## Table of density, formation energy and mean nearest-neighbour distance for crystals of space group P6_3/m

The table lists the calculated density, formation energy and mean nearest-neighbour distance of 14 crystals of space group P6_3/m, obtained with PBEsol in VASP 6.6.1.

| crystal | density (g/cm³) | formation energy (eV/atom) | mean nearest-neighbour distance (Å) |
|---|---|---|---|
| Ta3Te4 | 9.94 | −0.3040 | 2.795 |
| Cr3TlTe3 | 7.86 | −0.1937 | 2.661 |
| Sn3N4 | 5.90 | 0.1846 | 2.030 |
| Y3Cu2 | 5.66 | −0.0842 | 2.761 |
| Ge3N4 | 5.26 | −0.2091 | 1.836 |
| LaBr3 | 5.20 | −2.2061 | 3.063 |
| Ge3Sb4 | 5.14 | 0.2746 | 2.707 |
| LuCl3 | 4.93 | −2.2308 | 2.640 |
| Sn3As4 | 4.92 | 0.1839 | 2.640 |
| Ge3As4 | 4.66 | 0.2202 | 2.474 |
| Sr3FeN3 | 4.65 | −0.7644 | 2.115 |
| Sn3P4 | 3.96 | 0.2649 | 2.515 |
| Ge3P4 | 3.52 | 0.2437 | 2.339 |
| Si3N4 | 3.18 | −1.2617 | 1.737 |

No clear relation between formation energy and density appears in these data. Of all entries, Ge3Sb4 has the highest formation energy and LuCl3 the lowest formation energy, with 0.2746 eV/atom and −2.2308 eV/atom.